**Crystals of two elements: formation energy and maximum zone-centre phonon frequency without LO shift**

The 11 crystals of two elements in the table below are compared by their formation energy and maximum zone-centre phonon frequency without LO shift. Every entry is a calculated value, obtained with WC as implemented in SIESTA 5.4.2.

| crystal | structure | formation energy (eV/atom) | max. phonon at Γ, no LO shift (cm⁻¹) |
|---|---|---|---|
| NbMo3 | Cmmm | -0.061 | 263 |
| GaIn3 | Cmmm | 0.018 | 126 |
| Ti3Cu | Pm-3n | -0.068 | 304 |
| Ge3N4 | P6_3/m | -0.222 | 873 |
| Si3N4 | P6_3/m | -1.351 | 1040 |
| SrIn3 | Cu3Au type | -0.376 | 141 |
| BP | wurtzite | -0.451 | 820 |
| LuMg2 | P6_3/mmc | 0.042 | 233 |
| Ta2S5 | I4/mmm | -0.538 | 541 |
| RuS2 | rutile | -0.501 | 489 |
| Ta3Nb | Cmmm | 0.004 | 165 |

As a rule, though not without exceptions, the maximum zone-centre phonon frequency without LO shift falls as the formation energy rises. One departure from the rule concerns NbMo3 and SrIn3. Although NbMo3 has the higher formation energy (-0.061 eV/atom, compared with -0.376 eV/atom), its maximum zone-centre phonon frequency without LO shift of 263 cm⁻¹ is higher than the 141 cm⁻¹ of SrIn3. One more counterexample is found in Ge3N4 and RuS2. Even though Ge3N4 has the higher formation energy of the two (-0.222 eV/atom versus -0.501 eV/atom), the maximum zone-centre phonon frequency without LO shift of Ge3N4 is higher, at 873 cm⁻¹ compared with 489 cm⁻¹.